**Table of formation energy and mean nearest-neighbour distance for crystals that contain tungsten**

Below are the formation energy and mean nearest-neighbour distance of 18 crystals that contain tungsten. None of these numbers are measured. They come from PBEsol calculations done in the unnamed code.

\begin{tabular}{lrr}
\hline
crystal & formation energy (eV/atom) & mean nearest-neighbour distance (Å) \\
\hline
PtW3 (Pm-3n) & -0.0089 & 2.5666 \\
UWB4 (Cmmm) & -0.5119 & 1.9833 \\
ErWO4 (Cmmm) & -2.6174 & 1.9869 \\
W7MoN8 (Imm2) & -0.4121 & 2.1500 \\
CrPt2W5 (P-4m2) & 0.0035 & 2.5233 \\
WMoSi2Ge2 (Amm2) & -0.3097 & 2.6247 \\
TiTaW2Si4 (Pmm2) & -0.2978 & 2.5593 \\
TaWMo2Si4Ge4 (Imm2) & -0.3391 & 2.6425 \\
ZrWMoN3 (Imm2) & -0.6284 & 1.9994 \\
Cr3Pt2W3 (R32) & -0.0223 & 2.4624 \\
ScWO4 (Cmmm) & -2.6938 & 1.9687 \\
W5Mo3N8 (C2/m) & -0.4681 & 2.1483 \\
WMoN2 (P-6m2) & -0.4099 & 2.1609 \\
TiNbAl12W2 (Pmmm) & -0.2825 & 2.6813 \\
Ti3WSi2Ge2 (Pmmm) & -0.3731 & 2.5679 \\
LuWO4 (Cmmm) & -2.6467 & 1.9881 \\
Cr2PtW (Ama2) & -0.0061 & 2.4285 \\
WMo7N8 (C2/m) & -0.5636 & 2.1447 \\
\hline
\end{tabular}

In most cases, a crystal whose formation energy is higher also has a mean nearest-neighbour distance that is larger. An example that does not fit is Cr2PtW against TaWMo2Si4Ge4: −0.0061 eV/atom against −0.3391 eV/atom in formation energy, but 2.4285 Å against 2.6425 Å in mean nearest-neighbour distance, so the mean nearest-neighbour distance of Cr2PtW is smaller. Another exception shows up when CrPt2W5 is compared with WMoSi2Ge2. The formation energy of CrPt2W5 is higher, 0.0035 eV/atom against −0.3097 eV/atom, yet its mean nearest-neighbour distance is smaller: 2.5233 Å for CrPt2W5 and 2.6247 Å for WMoSi2Ge2.